This table collects 8 point defects in crystals that contain niobium. Their distance to the site's neighbours and change in volume per atom were calculated with UPET at the PET-OMat-S level.

```
crystal     crystal structure                                           defect  mean distance to neighbours (Å)  change in volume (%)
Rb3NbO8                 I-42m                        F-doped, cell of 24 atoms                           2.1188                  4.76
NbW2Mo2C5                P3m1                       Fe-doped, cell of 40 atoms                           2.1704                 -1.11
NaLiNb2O6                  R3                       Mn-doped, cell of 40 atoms                           2.2453                  0.68
Na2TaNbO6                  R3                       Mn-doped, cell of 30 atoms                           2.2982                 -0.88
TaNbC2                  P-6m2                                           25% Hf                           2.3431                  1.36
NbPt4MoSi6                 Pm                       Co-doped, cell of 24 atoms                           2.3681                 -1.55
TaNbC                    P2/m  12.5% Cl, +1% biaxial strain in the (001) plane                           2.4018                  1.78
Nb2AsP                     Pc                       Zr-doped, cell of 32 atoms                           2.6434                  0.83
```

For these crystals, distance to the site's neighbours and change in volume per atom vary largely independently of each other.